Computed distance to the site's neighbours and change in volume per atom in point defects in crystals that contain chlorine

Below are 16 point defects in crystals that contain chlorine. Their distance to the site's neighbours and change in volume per atom come from SevenNet-0 calculations run in SevenNet 0.13.0.

```json
[
  {"crystal": "K2BrCl", "crystal structure": "R-3m", "defect": "Se-doped, cell of 28 atoms", "mean distance to neighbours (Å)": 3.2134, "change in volume (%)": 2.79},
  {"crystal": "SrClF", "crystal structure": "P4/nmm", "defect": "25% O", "mean distance to neighbours (Å)": 2.5371, "change in volume (%)": 0.52},
  {"crystal": "Cs2TeCl6", "crystal structure": "Fm-3m", "defect": "K-doped, cell of 36 atoms", "mean distance to neighbours (Å)": 3.7249, "change in volume (%)": -1.64},
  {"crystal": "Cs2ClF", "crystal structure": "R-3m", "defect": "Sr-doped, −1.2% biaxial strain in the (0001) plane, cell of 28 atoms", "mean distance to neighbours (Å)": 2.7275, "change in volume (%)": -1.49},
  {"crystal": "Cu3TeS3Cl", "crystal structure": "Cm", "defect": "8.33% Cd, −1.6% biaxial strain in the (10-10) plane", "mean distance to neighbours (Å)": 2.5703, "change in volume (%)": 1.55},
  {"crystal": "Li3ClO", "crystal structure": "Pm-3m", "defect": "F-doped, cell of 40 atoms", "mean distance to neighbours (Å)": 2.0927, "change in volume (%)": 3.99},
  {"crystal": "Na6BrClO2", "crystal structure": "Fm-3m", "defect": "S-doped, cell of 40 atoms", "mean distance to neighbours (Å)": 3.0861, "change in volume (%)": 0.56},
  {"crystal": "LuBi2ClO4", "crystal structure": "P4/mmm", "defect": "S-doped, cell of 32 atoms", "mean distance to neighbours (Å)": 3.5698, "change in volume (%)": -2.11},
  {"crystal": "BaClF", "crystal structure": "P4/nmm", "defect": "25% O", "mean distance to neighbours (Å)": 2.7035, "change in volume (%)": 0.66},
  {"crystal": "K2PdCl6", "crystal structure": "Fm-3m", "defect": "4.17% S", "mean distance to neighbours (Å)": 2.2348, "change in volume (%)": -1.01},
  {"crystal": "CsCl", "crystal structure": "rock salt", "defect": "K-doped, cell of 32 atoms", "mean distance to neighbours (Å)": 3.3068, "change in volume (%)": -0.34},
  {"crystal": "PbClF", "crystal structure": "P6_3/mmc", "defect": "12.5% O", "mean distance to neighbours (Å)": 2.2914, "change in volume (%)": 1.89},
  {"crystal": "GdBi2ClO4", "crystal structure": "P4/mmm", "defect": "12.5% Sn, −3% biaxial strain in the (001) plane", "mean distance to neighbours (Å)": 2.1229, "change in volume (%)": -0.67},
  {"crystal": "Pb2BrClF2", "crystal structure": "P4mm", "defect": "O-doped, cell of 24 atoms", "mean distance to neighbours (Å)": 2.8905, "change in volume (%)": 3.07},
  {"crystal": "BaMgCl2F2", "crystal structure": "Cm", "defect": "O-doped, cell of 24 atoms", "mean distance to neighbours (Å)": 2.0097, "change in volume (%)": -0.10},
  {"crystal": "NaAgCl2", "crystal structure": "P3m1", "defect": "16.7% Cd", "mean distance to neighbours (Å)": 2.7773, "change in volume (%)": 2.22}
]
```

The distances to the site's neighbours do not follow the changes in volume per atom in any clear way in these data. The distance to the site's neighbours is largest for K-doped Cs2TeCl6 (3.7249 Å) and smallest for O-doped BaMgCl2F2 (2.0097 Å). The 3 crystals that contain caesium have a mean distance to the site's neighbours of 3.2531 Å, the others one of 2.6230 Å.